The band gaps shown below were computed for 8 crystals that contain oxygen using PBEsol in VASP. The geometries were taken from an earlier relaxation with PBE. The mean atomic mass simply reflects the formula of each crystal and is not a calculated result.

| crystal | structure | mean atomic mass (u) | band gap (eV) |
|---|---|---|---|
| KLaCr2O6 | P4/mmm | 37.8 | 0.00 |
| CsLiCrO4 | F-43m | 36.5 | 2.81 |
| BaCaZr2O6 | P4/mmm | 45.6 | 3.15 |
| GeO2 | P6_3/mmc | 34.9 | 2.20 |
| ZrGeO4 | Pc | 38.0 | 3.37 |
| BaSrZrPbO6 | Pmm2 | 61.9 | 1.36 |
| InAgO | Cmme | 79.6 | 0.00 |
| LaYO3 | P3m1 | 55.2 | 3.94 |

The mean atomic mass does not follow the band gap in any recognizable way across these crystals.